## A survey of formation energy, density and Fermi velocity in crystals of three elements

Using GPAW with PBE+D3(BJ), the formation energy, density and Fermi velocity were calculated for 8 crystals of three elements, and the results are gathered in the table.

```
crystal  structure  formation energy (eV/atom)  density (g/cm³)  mean Fermi velocity (×10⁵ m/s)
AuBiTe2       P3m1                      0.0860            8.438                             3.3
Cu2NF        P-4m2                     -0.0563            5.654                             3.5
LiLuCu2    Heusler                     -0.0585            7.954                             5.4
CuHgBr2      P-4m2                     -0.0774            6.811                             2.5
IrAsI         P3m1                     -0.1046            9.778                             5.6
NbTeSe         R3m                     -0.6452            7.173                             2.8
CuBiO2        P4mm                     -0.7030            8.935                             5.1
TaSbF         P3m1                     -0.8539            9.777                             5.9
```

The density and the Fermi velocity tend to rise together, with a higher density generally accompanied by a higher Fermi velocity. Not every crystal follows this pattern. Compare NbTeSe and Cu2NF, whose density values are 7.173 g/cm³ and 5.654 g/cm³, respectively. Although the density of NbTeSe is higher, its Fermi velocity (2.8 ×10⁵ m/s) is lower than that of Cu2NF (3.5 ×10⁵ m/s). The highest Fermi velocity in the table belongs to TaSbF (5.9 ×10⁵ m/s), and the lowest to CuHgBr2 (2.5 ×10⁵ m/s).